The table below lists the ionisation energy and minimum direct gap of 6 films that contain strontium, all calculated with AM05 in SIESTA. Before these calculations, the structures had been relaxed with a different method, PBEsol.

| crystal | crystal structure | film | ionisation energy (eV) | minimum direct gap (eV) |
|---|---|---|---|---|
| Sr2Zn2BiAsF2(100) | – | 8 Å, Bi at the surface | 2.5 | 0.24 |
| Sr2Zn2SbAsF2(100) | – | 8 Å, Sb at the surface | 3.0 | 0.73 |
| SrZn2Sb2(11-20) | P-3m1 | 6.7 Å | 3.5 | 0.90 |
| SrZnAsF(100) | – | 8 Å, As at the surface | 3.3 | 1.39 |
| Sr2Zn2AsPF2(100) | – | 8 Å, P at the surface | 3.2 | 1.46 |
| SrCaCd4Sb4(010) | C2/m | 4.7 Å | 4.4 | 1.58 |

There is a general tendency for the minimum direct gap to be larger when the ionisation energy is higher, but it is a tendency, not a strict rule. Compare SrZn2Sb2(11-20) with Sr2Zn2AsPF2(100). Although SrZn2Sb2(11-20) has the higher ionisation energy, 3.5 eV against 3.2 eV, its minimum direct gap of 0.90 eV is smaller than that of Sr2Zn2AsPF2(100), 1.46 eV. Of all the entries, Sr2Zn2BiAsF2(100) has the smallest minimum direct gap (0.24 eV), while SrCaCd4Sb4(010) has the largest (1.58 eV).